### Crystals of space group R3m: elastic constant C44, volume per atom, bulk modulus and density

The table lists the elastic constant C44, volume per atom, bulk modulus and density of 8 crystals of space group R3m, calculated with MACE-MPA-0 in MACE 0.3.16.

```
crystal      C44 (GPa)  volume per atom (Å³)  bulk modulus (GPa)  density (g/cm³)
Al2CO               73                11.638              150.50              2.9
Ti7TaC4             52                13.344              151.71              5.8
VSi2B               50                11.873              147.45              4.1
Fe2Co3Pt3           47                13.389              192.17             13.5
AlGaPN              40                15.892               88.45              3.7
Al6GaBiAs6          25                24.532               71.01              4.3
Al2In5As5P2         21                26.881               61.04              4.7
Cd4HgS5             12                26.482               50.70              5.1
```

Al2CO has the highest elastic constant C44 in the table (73 GPa), and Cd4HgS5 has the lowest elastic constant C44 (12 GPa). In most cases the elastic constant C44 is lower where the volume per atom is larger. Compared with VSi2B, Ti7TaC4 has a larger volume per atom (13.344 Å³ against 11.873 Å³), while its elastic constant C44 is higher (52 GPa against 50 GPa).